The bulk modulus, density and elastic constant C11 of crystals that contain yttrium

The bulk modulus, density and elastic constant C11 of 7 crystals that contain yttrium were calculated with PET-OMat-S by means of UPET. The values are reported in the table below. It should be kept in mind that these calculations say nothing about whether all of the crystals can be made. Some of them exist only on paper.

```
crystal    structure  bulk modulus (GPa)  density (g/cm³)  C11 (GPa)
SrYMg4        P6_3mc               33.07             2.68      57.02
Y4CdAs4S         R3m               45.31             4.07      53.88
YSc3AlN5         R3m              191.04             4.62     367.20
YSc2N3         P-3m1              177.08             4.86     355.93
Y2Sc2GaN5        R3m              173.98             5.44     316.06
YCd4BiO4      P4/mmm               66.63             7.04     105.56
YMgCdAu        F-43m               67.12             8.04      80.55
```

Among the crystals listed, YSc3AlN5 has the highest elastic constant C11, at 367.20 GPa, whereas the lowest elastic constant C11, 53.88 GPa, belongs to Y4CdAs4S. The bulk modulus tends to be higher where the elastic constant C11 is higher. Comparison of SrYMg4 with Y4CdAs4S shows a departure from this pattern. The elastic constant C11 of SrYMg4 is higher (57.02 GPa compared with 53.88 GPa), whereas its bulk modulus is lower (33.07 GPa compared with 45.31 GPa). Of the crystals listed, 3 contain scandium. Their mean elastic constant C11 is 346.40 GPa, against 74.25 GPa for the others.